## Calculated band gaps of crystals of space group P-31m

I run PBE calculations in FLEUR for 8 crystals of space group P-31m, and the table shows the resulting band gaps. Before these calculations, PBEsol serves to relax the crystal structures. Unlike the other columns, the mean atomic mass follows directly from the formula. Calculations with PBE usually give band gaps that are smaller than measured.

| crystal | band gap (eV) | mean atomic mass (u) |
|---|---|---|
| Zr10Sn7 | 0.0 | 102.5 |
| Cr2N | 0.0 | 39.3 |
| Zr4Al2CN | 0.0 | 55.6 |
| Zr6C5N | 0.0 | 51.8 |
| ScGa2In3Cu6O12 | 0.7 | 45.9 |
| Al5GaAg6O12 | 1.5 | 43.5 |
| MgPb2Br6 | 2.2 | 102.0 |
| PbAs2O6 | 2.3 | 50.3 |

Sorting by band gap does not bring the mean atomic mass into any clear order in this set. The mean band gap is 0.0 eV among the crystals that contain zirconium (there are 3) and 1.3 eV among the others.